# Calculated volume per atom, density and minimum direct gap of crystals of two elements

We calculated the volume per atom, density and minimum direct gap for 14 crystals of two elements with PBE in Quantum ESPRESSO 7.5. The results are given in the table. The column for mean atomic mass did not come from the calculations. It was worked out from the formula.

```
crystal    structure  mean atomic mass (u)  volume per atom (Å³)  density (g/cm³)  minimum direct gap (eV)
SnI2          rutile                 124.2                45.549            4.527                     1.68
HfSe2       P4_2/nmc                 112.1                24.077            7.734                     0.26
Cs2S        P6_3/mmc                  99.3                39.997            4.122                     2.21
InCl       CsCl type                  75.1                28.471            4.382                     1.26
WN2            Fd-3m                  70.6                26.090            4.495                     0.75
Ta2O5         I4/mmm                  63.1                19.059            5.500                     1.74
SiGe3           R-3m                  61.5                22.898            4.459                     0.32
SnS2           I-42d                  60.9                30.885            3.277                     1.88
MgSe     zinc blende                  51.6                26.949            3.182                     2.53
Y2O3            Pbcn                  45.2                14.297            5.245                     4.35
ZrO2          Pca2_1                  41.1                11.602            5.878                     3.98
ZrO2          rutile                  41.1                13.073            5.217                     3.59
Ge3N4          Fd-3m                  39.1                10.262            6.332                     1.91
Al2S3           R-3c                  30.0                17.520            2.846                     2.73
```

The table showed a tendency for the mean atomic mass to be lower in crystals whose minimum direct gap was larger. For Cs2S compared with SiGe3, the tendency was reversed. The minimum direct gap was 2.21 eV against 0.32 eV, while the mean atomic mass was 99.3 u against 61.5 u, so Cs2S had the larger minimum direct gap and still the higher mean atomic mass.

Volumes calculated with PBE are usually slightly larger than measured, and the densities are correspondingly slightly too low.